### Distance to the site's neighbours and change in volume per atom of point defects in crystals that contain bismuth

Below are the distance to the site's neighbours and change in volume per atom of 6 point defects in crystals that contain bismuth. All values come from HSE06 calculations run in the unnamed code.

```
crystal,crystal structure,defect,mean distance to neighbours (Å),change in volume (%)
TiBi2O5,Cmc2_1,"S-doped, cell of 32 atoms",2.2463,3.6
SrBi2O6,P-31m,"S-doped, cell of 27 atoms",2.4978,3.4
Ga4CdBi4S,Cm,"Zn-doped, cell of 30 atoms",2.7033,-0.3
Cu3BiSe4,I-42m,"Zr-doped, cell of 32 atoms",2.5555,-0.9
Ag4SnBi,F-43m,"Si-doped, cell of 24 atoms",3.3534,-2.1
Bi,R-3m,"Nb-doped, cell of 32 atoms",2.9923,-4.4
```

The distance to the site's neighbours is largest for Si-doped Ag4SnBi (3.3534 Å) and smallest for S-doped TiBi2O5 (2.2463 Å). Crystals with a larger change in volume per atom mostly have a smaller distance to the site's neighbours. Zn-doped Ga4CdBi4S and Zr-doped Cu3BiSe4 go against this tendency. The change in volume per atom of Zn-doped Ga4CdBi4S is larger (-0.3 % against -0.9 %), yet its distance to the site's neighbours is larger: 2.7033 Å against 2.5555 Å.